Using the unnamed code at the HSE06 level, we obtain the density of states near the Fermi level, substitution energy and change in volume per atom of 17 point defects in crystals that contain zirconium, listed in the table.

<table>
<tr><th>crystal</th><th>crystal structure</th><th>defect</th><th>DOS within 0.4 eV of the Fermi level (states/eV per atom)</th><th>substitution energy (eV)</th><th>change in volume (%)</th></tr>
<tr><td>Zr3Ti3SiGe2</td><td>P-62m</td><td>As-doped, cell of 54 atoms</td><td>0.441</td><td>-1.1</td><td>-0.16</td></tr>
<tr><td>Zr6In2Co</td><td>P-62m</td><td>Sc-doped, cell of 27 atoms</td><td>0.765</td><td>-0.3</td><td>0.34</td></tr>
<tr><td>ZrAg5</td><td>P4/mmm</td><td>Cd-doped, cell of 24 atoms</td><td>0.450</td><td>-0.2</td><td>0.60</td></tr>
<tr><td>Sc9ZrIn2</td><td>P4/mmm</td><td>Hf-doped, cell of 24 atoms</td><td>0.960</td><td>0.0</td><td>-0.40</td></tr>
<tr><td>Zr5Ge3</td><td>P6_3/mcm</td><td>Sb-doped, cell of 32 atoms</td><td>0.403</td><td>0.3</td><td>1.11</td></tr>
<tr><td>ZrHfSn</td><td>P-62m</td><td>Nb-doped, cell of 27 atoms</td><td>0.387</td><td>0.4</td><td>-0.70</td></tr>
<tr><td>Zr5Si3</td><td>P6_3/mcm</td><td>Sb-doped, cell of 48 atoms</td><td>0.377</td><td>0.4</td><td>0.90</td></tr>
<tr><td>ZrPdAs</td><td>P-62m</td><td>Ti-doped, cell of 27 atoms</td><td>0.485</td><td>0.7</td><td>-0.89</td></tr>
<tr><td>Zr2S</td><td>CdI2 type</td><td>Se-doped, cell of 27 atoms</td><td>0.328</td><td>1.0</td><td>0.96</td></tr>
<tr><td>ZrNi2Si2</td><td>I4/mmm</td><td>Ti-doped, cell of 25 atoms</td><td>0.414</td><td>1.2</td><td>-1.14</td></tr>
<tr><td>Zr2InN</td><td>P6_3/mmc</td><td>P-doped, cell of 32 atoms</td><td>0.335</td><td>1.6</td><td>2.96</td></tr>
<tr><td>YZrN2</td><td>R-3m</td><td>Nb-doped, cell of 28 atoms</td><td>0.179</td><td>1.7</td><td>-0.88</td></tr>
<tr><td>Zr3InN2</td><td>P6_3/mmc</td><td>B-doped, cell of 36 atoms</td><td>0.369</td><td>1.8</td><td>1.42</td></tr>
<tr><td>ZrTe</td><td>WC type</td><td>Ta-doped, cell of 36 atoms</td><td>0.247</td><td>2.4</td><td>-0.68</td></tr>
<tr><td>Zr5C3N2</td><td>R-3m</td><td>Mo-doped, cell of 30 atoms</td><td>0.198</td><td>3.2</td><td>-1.41</td></tr>
<tr><td>ZrB2</td><td>P6/mmm</td><td>Al-doped, cell of 24 atoms</td><td>0.095</td><td>3.4</td><td>4.64</td></tr>
<tr><td>ZrCo2Si2</td><td>I4/mmm</td><td>Bi-doped, cell of 25 atoms</td><td>0.300</td><td>5.0</td><td>2.51</td></tr>
</table>

- Crystals with a higher density of states near the Fermi level mostly have a lower substitution energy.
- Hf-doped Sc9ZrIn2 departs from this tendency. Its density of states near the Fermi level is higher than that of As-doped Zr3Ti3SiGe2 (0.960 states/eV per atom against 0.441 states/eV per atom), but its substitution energy is higher (0.0 eV against -1.1 eV).
- Hf-doped Sc9ZrIn2 gives the highest density of states near the Fermi level, 0.960 states/eV per atom. At the other end, Al-doped ZrB2 gives 0.095 states/eV per atom.
- The 4 crystals that contain indium have a mean density of states near the Fermi level of 0.607 states/eV per atom, and the others have one of 0.331 states/eV per atom.

We treat all defects as neutral and compute their energies for atoms exchanged with the pure elements.